For this exercise we calculated the longitudinal speed of sound and Debye temperature of 15 crystals that contain silicon with rigid-ion Morse, using LAMMPS, and collected the results in the table. Unlike the other values, the mean atomic mass needs no calculation beyond the formula.

| crystal | structure | longitudinal speed of sound (km/s) | mean atomic mass (u) | elastic Debye temperature (K) |
|---|---|---|---|---|
| SiGeSn2O8 | I-4m2 | 7.310 | 39 | 537.31 |
| Si6GeSnO16 | C2/m | 9.970 | 26 | 860.15 |
| Ti2SiGeO8 | Imm2 | 9.692 | 27 | 846.34 |
| MgZnSiO4 | Cm | 6.440 | 26 | 421.96 |
| Mg3ZnSi2O8 | P-3m1 | 7.001 | 23 | 548.06 |
| MgSiO3 | R32 | 9.271 | 20 | 725.62 |
| MgSiO3 | C2/m | 8.778 | 20 | 760.28 |
| TiZn2Ni2SiO8 | Imm2 | 7.388 | 32 | 618.22 |
| ZrSi2O6 | C2/c | 7.892 | 27 | 633.67 |
| Li8SiGeO8 | Amm2 | 7.891 | 16 | 619.77 |
| Mg3ZnSi2O8 | R-3m | 8.957 | 23 | 783.16 |
| SiO2 | R32 | 6.837 | 20 | 446.46 |
| Mg2SiO4 | spinel | 9.540 | 20 | 831.99 |
| Mg4SiSnO8 | P2/m | 7.758 | 27 | 643.34 |
| Zr2TiSiO8 | Cmmm | 9.426 | 32 | 752.60 |

In most cases, the crystal with the higher longitudinal speed of sound also has the higher Debye temperature. A counterexample is found in MgSiO3 (R32) and MgSiO3 (C2/m): 9.271 km/s against 8.778 km/s in longitudinal speed of sound, so MgSiO3 (R32) has the higher longitudinal speed of sound, but 725.62 K against 760.28 K in Debye temperature, so its Debye temperature is lower. No crystal in the table exceeds Si6GeSnO16 in Debye temperature (860.15 K), and none falls below MgZnSiO4 (421.96 K).